Computed elastic constant C33, mean nearest-neighbour distance, elastic constant C11 and elastic constant C13 for crystals of space group P4/nmm

For 6 crystals of space group P4/nmm, the elastic constant C33, mean nearest-neighbour distance, elastic constant C11 and elastic constant C13 come from calculations with PBE+D3(BJ) in GPAW. The table collects them.

\begin{tabular}{lrrrr}
\hline
crystal & C33 (GPa) & mean nearest-neighbour distance (Å) & C11 (GPa) & C13 (GPa) \\
\hline
HfSiSe & 150 & 2.664 & 237.4 & 85.8 \\
LiBeP & 133 & 2.303 & 196.1 & 26.9 \\
NaAgSe & 74 & 2.819 & 74.9 & 31.2 \\
CdSe & 29 & 2.726 & 59.0 & 25.9 \\
ZnSe & 24 & 2.515 & 88.5 & 19.9 \\
PbO & 22 & 2.333 & 66.8 & 15.7 \\
\hline
\end{tabular}

In general, a higher elastic constant C33 goes with a higher elastic constant C13. Compare LiBeP with NaAgSe. The elastic constant C33 is 133 GPa for LiBeP and 74 GPa for NaAgSe. The elastic constant C13 is 26.9 GPa for LiBeP and 31.2 GPa for NaAgSe, so it is lower for the crystal with the higher elastic constant C33. HfSiSe has the highest elastic constant C13 in the table, 85.8 GPa. PbO has the lowest, 15.7 GPa.